Energy above the bulk and mean nearest-neighbour distance, computed for single layers

For 15 single layers, this entry gives energy above the bulk and mean nearest-neighbour distance as obtained from PET-MAD-S 1.6+D3(BJ) calculations in UPET 0.3.1.

| crystal | energy above the bulk (J/m²) | mean nearest-neighbour distance (Å) |
|---|---|---|
| As2S3 | 0.290 | 2.26 |
| Mo2TeS3 | 0.410 | 2.45 |
| ScAuSeS | 0.395 | 2.48 |
| MgCl2 | 0.212 | 2.50 |
| Al2TeSe | 0.250 | 2.55 |
| ZrHfSeS3 | 0.340 | 2.57 |
| AlGaTe2 | 0.246 | 2.57 |
| SnS2 | 0.293 | 2.57 |
| ZrHf3Se3S5 | 0.339 | 2.57 |
| BiSbS2I2 | 0.471 | 2.73 |
| InSbSe3 | 0.399 | 2.76 |
| LaScTe3 | 0.261 | 2.88 |
| HgPbTe2 | 0.268 | 2.89 |
| Sb2TeSe2 | 0.372 | 2.90 |
| BiSb3Te5Se | 0.347 | 2.98 |

Between As2S3, at 2.26 Å, and BiSb3Te5Se, at 2.98 Å, lie all other mean nearest-neighbour distances of the table. Sorting the table by mean nearest-neighbour distance does not bring the energies above the bulk into any clear order. Close in mean nearest-neighbour distance at 2.48 Å and 2.50 Å, ScAuSeS and MgCl2 stand well apart in energy above the bulk, at 0.395 J/m² and 0.212 J/m².